# The density and minimum optical phonon frequency of crystals that contain potassium

This table lists the density and minimum optical phonon frequency of 11 crystals that contain potassium. All values were calculated with MACE-MPA-0 in MACE 0.3.16.

| crystal | structure | density (g/cm³) | min. optical phonon at Γ (cm⁻¹) |
|---|---|---|---|
| KLaTiBiO6 | F-43m | 6.2 | -245.8 |
| KYTaAlO6 | P4mm | 6.0 | -50.2 |
| K2HfPbO4 | P-3m1 | 5.9 | -78.9 |
| KLaZrRuO6 | F-43m | 5.8 | -184.6 |
| KSb2 | cubic Laves | 4.8 | -55.1 |
| KLi2AuO2 | Imm2 | 4.8 | -231.6 |
| KNbO3 | P4mm | 4.4 | -96.3 |
| K2NbVO6 | Fm-3m | 4.3 | -296.5 |
| KLaC2O6 | C2/m | 3.3 | -86.3 |
| K5AgS3 | P-62m | 2.2 | 14.9 |
| K3PCl6 | Fm-3m | 1.9 | -62.9 |

For K5AgS3 the minimum optical phonon frequency is 14.9 cm⁻¹. No crystal in the table goes above that. For K2NbVO6 it is -296.5 cm⁻¹, and none goes below. Now compare minimum optical phonon frequency and density. In this table there is no clear relation between them. The mean minimum optical phonon frequency is -158.8 cm⁻¹ for the 8 crystals that contain oxygen. It is -34.4 cm⁻¹ for the others in the table. Read the minus signs in this table with care. Each negative phonon frequency marks an imaginary frequency. So the structure, in this form, is not stable. Not all of these crystals may be possible to make. Calculations of this kind do not show it, and some exist only on paper.